### Defect formation energy and maximum gap near the Fermi level for hydrogen interstitials in crystals that contain nitrogen

Here we look at 12 hydrogen interstitials in crystals that contain nitrogen. For each one, the table gives the defect formation energy and maximum gap near the Fermi level, calculated with PBEsol using Quantum ESPRESSO 7.5.

| crystal | crystal structure | defect | defect formation energy (eV) | max. gap near the Fermi level (eV) |
|---|---|---|---|---|
| Si3N4 | I-43d | H interstitial, cell of 29 atoms | 2.948 | 3.9 |
| Si2GeN4 | Cc | H interstitial, cell of 29 atoms | 2.346 | 3.1 |
| GaAlN2 | P-4m2 | H interstitial, cell of 33 atoms | 3.022 | 2.7 |
| Al4GaInN6 | Cm | H interstitial, cell of 37 atoms | 2.191 | 2.2 |
| GaN | wurtzite | H interstitial, +1% biaxial strain in the (0001) plane, cell of 37 atoms | 2.689 | 1.8 |
| HfGe5N8 | I-4 | H interstitial, cell of 29 atoms | 0.817 | 1.1 |
| YSc2Al3N6 | C2 | H interstitial, cell of 37 atoms | 1.329 | 0.9 |
| ScAlN2 | R-3m | H interstitial, cell of 29 atoms | 1.837 | 0.8 |
| InAlN2 | Cm | H interstitial, +1% biaxial strain in the (10-10) plane, cell of 33 atoms | 1.286 | 0.8 |
| V3Ga3N8 | Pm | H interstitial, cell of 29 atoms | -0.598 | 0.7 |
| Ga3InN4 | P3m1 | H interstitial, cell of 33 atoms | 1.419 | 0.7 |
| AlGaInN3 | P3m1 | H interstitial, cell of 25 atoms | 1.716 | 0.7 |

Crystals with a higher defect formation energy mostly have a larger maximum gap near the Fermi level as well. Here is one case that does not fit: the defect formation energy is 1.716 eV for the H interstitial in AlGaInN3 and 0.817 eV for the H interstitial in HfGe5N8, while the maximum gap near the Fermi level is 0.7 eV for the H interstitial in AlGaInN3 and 1.1 eV for the H interstitial in HfGe5N8, so the H interstitial in AlGaInN3 has the smaller maximum gap near the Fermi level of the two.